Values: elastic constant C12, formation energy and elastic constant C13 of 14 crystals of space group R-3m that contain platinum, obtained from PET-OMat-S calculations run in UPET.

```
crystal,C12 (GPa),formation energy (eV/atom),C13 (GPa)
LaMg2Pt9,127,-0.672,106.46
FeNi2Pt,146,-0.027,122.79
PdPtSi4,148,-0.177,92.20
Ni2PtSi4,157,-0.467,81.95
Mn3Fe5Pt2,104,0.060,25.80
Ga2NiPt4Re,185,-0.096,149.70
Al2Ni5Pt,149,-0.408,118.57
Co3PtSnS2,52,-0.105,76.99
Cu3Pt2,125,-0.054,123.38
CoNi2Pt,151,0.013,119.49
Al4NiPtRu2,127,-0.779,113.86
FeCoPt2,119,-0.085,100.30
Cu4Pt,114,-0.048,105.34
PtSn3Se8,17,-0.373,16.92
```

The formation energy ranges from -0.779 eV/atom for Al4NiPtRu2 to 0.060 eV/atom for Mn3Fe5Pt2. No clear link between elastic constant C12 and formation energy appears in these values.